### Computed density, band gap and volume per atom of crystals that contain cadmium

The table holds calculated density, band gap and volume per atom. It covers 16 crystals that contain cadmium. The method is r2SCAN, and the program is VASP 6.6.1.

```
crystal         structure  density (g/cm³)  band gap (eV)  volume per atom (Å³)
CdPb               P4/mmm            9.865          0.000                26.898
CdCu               P4/mmm            9.246          0.000                15.801
Ac4CdHgGe2           R-3m            9.043          0.000                31.362
CdO             CsCl type            8.746          0.000                12.191
Cd7Sb              P4/mmm            8.231          0.000                22.914
ZnCd3O4              Pmmm            7.822          0.000                12.383
GaCd2AgO4            Ama2            6.443          0.000                15.025
Cd2HgSe3            I-4m2            6.283          0.408                29.177
CdSnTeS            P4/mmm            6.120          0.000                26.510
MgCd3O4              P3m1            5.758          0.519                15.341
CdAg2SnTe2Se2        Aem2            5.746          0.000                31.064
CdAg2SnSe4          I-42m            5.648          0.145                28.030
HfCdCu2S4           I-42m            5.383          1.457                21.062
CdCu2SnSe2S2           P1            5.276          0.154                22.830
CdGeAsP        I2_12_12_1            5.067          0.649                23.837
MgTi2CdO6              R3            5.013          3.414                10.880
```

The volume per atom ranges from 10.880 Å³ for MgTi2CdO6 to 31.362 Å³ for Ac4CdHgGe2. In this table, band gap and volume per atom show no clear relation.